Using PBEsol+D3(BJ) calculations run in GPAW 26.7.0, the band gaps were determined for 10 crystals that contain lead. The results are shown below. All structures entering these calculations had previously been relaxed with PBE+D3(BJ). The column for the mean atomic mass requires no calculation, as its values are determined by the chemical formula alone.

| crystal | band gap (eV) | mean atomic mass (u) |
|---|---|---|
| PbI2 (P6_3mc) | 2.07 | 154 |
| PbI2 (CdI2 type) | 2.06 | 154 |
| SnPb3I8 (P-3m1) | 1.90 | 146 |
| SnPbSb2 (R3m) | 0.00 | 142 |
| SnPbI4 (P2/m) | 1.78 | 139 |
| Sn3PbI8 (P-3m1) | 1.69 | 132 |
| SnPbSbP (R3m) | 0.32 | 120 |
| CdPb3O4 (P4mm) | 1.29 | 100 |
| SnPbP2 (R3m) | 0.38 | 97 |
| GePbCS (P3m1) | 0.00 | 81 |

Separating the table into the 5 crystals that contain iodine and the rest gives mean values of the band gap of 1.90 eV and 0.40 eV respectively. On the whole, the mean atomic mass follows the band gap, with crystals of larger band gap mostly showing a higher mean atomic mass. The trend does not hold for every pair. For CdPb3O4 the band gap is 1.29 eV, larger than the 0.00 eV of SnPbSb2, but the mean atomic mass of CdPb3O4 is 100 u, which is lower than the 142 u found for SnPbSb2.